This table gives calculated values of minimum direct gaps for 7 crystals that contain boron. The calculations were done with HSE06 in the unnamed code. Before these calculations, the crystal structures were relaxed with a different method, PBEsol. The mean atomic mass is included for comparison. It follows from the formula rather than from the calculations.

```
crystal       structure  minimum direct gap (eV)  mean atomic mass (u)
Y3ScIn4B4N12       P3m1                    1.221                    41
AlBN2                Cm                    4.141                    16
Al2BN3             P3m1                    5.840                    18
B4Sb3As            Amm2                    1.265                    60
ScBN2               R3m                    3.903                    21
B2PN               P3m1                    1.816                    17
AlInBAs3           Imm2                    0.898                    63
```

There is a tendency here: the higher the mean atomic mass, the smaller the minimum direct gap. It does not hold for every pair. Compared with AlBN2, Al2BN3 has the higher mean atomic mass (18 u against 16 u), yet its minimum direct gap of 5.840 eV is larger than the 4.141 eV of AlBN2. The minimum direct gap ranges from 0.898 eV for AlInBAs3 up to 5.840 eV for Al2BN3.